## Calculated net spin moments per atom of crystals of four elements

For this entry we calculated the net spin moments per atom of 11 crystals of four elements, using PBE as implemented in GPAW. We did not relax the structures again here. They come from an earlier relaxation with PBEsol. The mean atomic mass is not a calculated result. It follows directly from the formula.

| crystal | structure | net moment per atom (μB) | mean atomic mass (u) |
|---|---|---|---|
| Li4TaCo3O8 | R-3m | 0.625 | 32.09 |
| BaMoP2O8 | C2/m | 0.167 | 35.27 |
| Ti2MnSnO6 | R3 | 0.500 | 36.54 |
| NbV2WO8 | Imm2 | 0.371 | 42.22 |
| MnCdCu2Cl6 | R3 | 0.500 | 50.71 |
| Ta2NbVO8 | Pm | 0.212 | 52.81 |
| FeCu2SnS4 | Fmm2 | 0.000 | 53.74 |
| ZrMn6Al3As3 | P-6m2 | 0.873 | 55.89 |
| MnCrCoRh | P4/nmm | 1.739 | 67.19 |
| ZnFe2HgSb4 | P-3m1 | 0.283 | 108.09 |
| Mn2CdPtSb2 | Cm | 0.000 | 110.15 |

The 5 crystals that contain manganese have a mean net spin moment per atom of 0.722 μB. The others average 0.276 μB. Knowing the mean atomic mass of a crystal here does not tell you much about its net spin moment per atom.